Calculated values: formation energy, volume per atom and density of crystals that contain titanium

The table below lists the formation energy, volume per atom and density of 11 crystals that contain titanium, calculated with MACE-MPA-0+D3(BJ) in MACE.

```
crystal,structure,formation energy (eV/atom),volume per atom (Å³),density (g/cm³)
Zr3TiNi4Ge4,P-43m,-0.74,16.1,7.295
HfTi2Pb3O9,Cmmm,-2.58,13.0,8.862
LaTiNO2,Pmma,-2.89,12.2,6.330
BaTiAl2O6,I-42m,-2.90,10.8,5.166
SrTi2PbO6,I-42m,-2.95,12.2,6.636
SrZrTiPbO6,Pmm2,-2.99,13.7,6.429
Ca4Ti2SiGeO12,I4/mmm,-3.05,10.7,4.250
HfTiSi2O8,P2,-3.10,10.5,5.388
ZrTiO4,P2_1,-3.35,10.8,5.186
HfTiO4,P2_1,-3.47,10.6,7.604
ZrHf2TiO8,I-42m,-3.58,11.0,7.839
```

Of the crystals listed, Zr3TiNi4Ge4 has the highest formation energy, at -0.74 eV/atom, and ZrHf2TiO8 has the lowest, at -3.58 eV/atom. Across the table, the formation energy is usually higher where the volume per atom is larger. The tendency does not hold for ZrHf2TiO8 and Ca4Ti2SiGeO12: ZrHf2TiO8 has the larger volume per atom of the two, 11.0 Å³ against 10.7 Å³, but its formation energy, -3.58 eV/atom, is lower than that of Ca4Ti2SiGeO12, -3.05 eV/atom.